The density of states near the Fermi level and formation energy of crystals that contain zirconium

Using GPAW and PBE, we obtained the density of states near the Fermi level and formation energy of 9 crystals that contain zirconium, listed in the table that follows. The mean atomic mass listed alongside is simply derived from each formula.

| crystal | DOS within 0.2 eV of the Fermi level (states/eV per atom) | formation energy (eV/atom) | mean atomic mass (u) |
|---|---|---|---|
| Zr2TiNiSi4 (Pm) | 0.50 | −0.6237 | 50.2 |
| ZrAl2Ge (Pmm2) | 0.39 | −0.2717 | 54.5 |
| Zr3NbSi4 (Pmmm) | 0.52 | −0.5029 | 59.9 |
| Zr3N2 (R-3c) | 0.42 | −1.4467 | 60.3 |
| ZrCuSiAs (P4/nmm) | 0.18 | −0.6265 | 64.4 |
| Zr2Ni (I4/mcm) | 1.09 | −0.3446 | 80.4 |
| ZrWSi2 (P-6m2) | 0.78 | −0.2113 | 82.8 |
| ZrRu2Mo (P4/mmm) | 1.26 | −0.1241 | 97.3 |
| ZrSnTe4 (P-4m2) | 0.54 | −0.3269 | 120.1 |

On the whole, the formation energy rises with the density of states near the Fermi level. Compare Zr3NbSi4 and ZrAl2Ge. Zr3NbSi4 has the higher density of states near the Fermi level, 0.52 states/eV per atom against 0.39 states/eV per atom, yet the formation energy of Zr3NbSi4, at −0.5029 eV/atom, is lower than the −0.2717 eV/atom of ZrAl2Ge. ZrRu2Mo has the highest formation energy in the table, at −0.1241 eV/atom, and Zr3N2 has the lowest formation energy, at −1.4467 eV/atom.